Below are the net spin moments per atom of 10 crystals that contain cobalt. These were computed, not measured. We used TPSS as run in Quantum ESPRESSO. We did not relax the structures here. That had been done earlier with PBEsol. No calculation was needed for the mean atomic mass. The formula fixed it.

```
crystal	structure	mean atomic mass (u)	net moment per atom (μB)
FeCoB2	Pmc2_1	34.1	0.275
Al2CoNi	P4/mmm	42.9	0.207
CoSi	Pmmn	43.5	0.220
CoSi	CsCl type	43.5	0.334
FeCo	P2_1/m	57.4	2.213
Co2Ni9Pt	P4/mmm	70.1	0.780
Cs6ZnCoCl10	I-42m	70.9	0.167
Al2CoIr	P4/mmm	76.3	0.065
CoRh	Cmcm	80.9	1.334
FeCoNiPt	Pmmm	92.1	1.416
```

In these crystals, the mean atomic mass did not follow the net spin moment per atom in any clear way. The mean net spin moment per atom was 1.301 μB for the 3 crystals that contain iron. It was 0.444 μB for all other crystals.